Calculated elastic constant C44, transverse speed of sound and maximum zone-centre phonon frequency without LO shift for crystals that contain mercury

Each row gives elastic constant C44, transverse speed of sound and maximum zone-centre phonon frequency without LO shift for one of 10 crystals that contain mercury. The numbers were calculated with Stillinger-Weber, using LAMMPS.

```
crystal             C44 (GPa)  transverse speed of sound (km/s)  max. phonon at Γ, no LO shift (cm⁻¹)
Cd4HgSe2S3 (R3m)           31                               2.4                                   370
CdHgS2 (P-4m2)             37                               2.3                                   368
Zn2HgTeSe2 (P3m1)          18                               1.9                                   313
ZnHgTeS (P-4m2)            28                               1.8                                   413
ZnHg3Se2S2 (P3m1)          22                               1.8                                   412
Hg7Se2S5 (I-4m2)           27                               1.7                                   346
Hg5Se2S3 (R3m)             20                               1.7                                   343
Cd2Hg2Te3Se (P3m1)         16                               1.6                                   204
ZnHg2Te2S (P3m1)           18                               1.6                                   391
Hg5TeSeS3 (R3m)            18                               1.5                                   340
```

- A higher transverse speed of sound mostly goes with a higher elastic constant C44 here.
- Zn2HgTeSe2 and Hg7Se2S5 go against this tendency. Zn2HgTeSe2 has the higher transverse speed of sound (1.9 km/s against 1.7 km/s), but its elastic constant C44 is lower (18 GPa against 27 GPa).
- The highest transverse speed of sound in the table belongs to Cd4HgSe2S3, at 2.4 km/s. The lowest belongs to Hg5TeSeS3, at 1.5 km/s.
- The 3 crystals that contain cadmium have a mean transverse speed of sound of 2.1 km/s. The others average 1.7 km/s.